### Crystals of space group Cmmm: maximum atomic spin moment and mean nearest-neighbour distance

Below are the maximum atomic spin moment and mean nearest-neighbour distance of 8 crystals of space group Cmmm. The calculations used r2SCAN+rVV10 as implemented in the unnamed plane-wave code. Not all of these crystals are necessarily possible to make, and calculations of this kind cannot decide this. Some exist only on paper.

```
crystal       max. spin moment of an atom (μB)  mean nearest-neighbour distance (Å)
MnCd2Re5Ge4                                3.6                               2.6016
Mn3Cd2Re3Ge4                               3.6                               2.5739
Zr2VWO8                                    1.9                               1.9738
Hf2VWO8                                    1.9                               1.9728
Ti2VWO8                                    1.7                               1.9276
BaNi3O4                                    1.2                               1.9669
BaCo2O3                                    1.0                               1.9824
VSnO4                                      0.9                               1.9377
```

Compared pair by pair, the crystal whose maximum atomic spin moment is larger usually has the larger mean nearest-neighbour distance too. Hf2VWO8 and BaCo2O3 run counter to this tendency. The maximum atomic spin moment of Hf2VWO8 (1.9 μB) exceeds that of BaCo2O3 (1.0 μB), whereas the mean nearest-neighbour distance of Hf2VWO8 (1.9728 Å) is smaller than that of BaCo2O3 (1.9824 Å). The mean nearest-neighbour distance ranges from 1.9276 Å for Ti2VWO8 to 2.6016 Å for MnCd2Re5Ge4.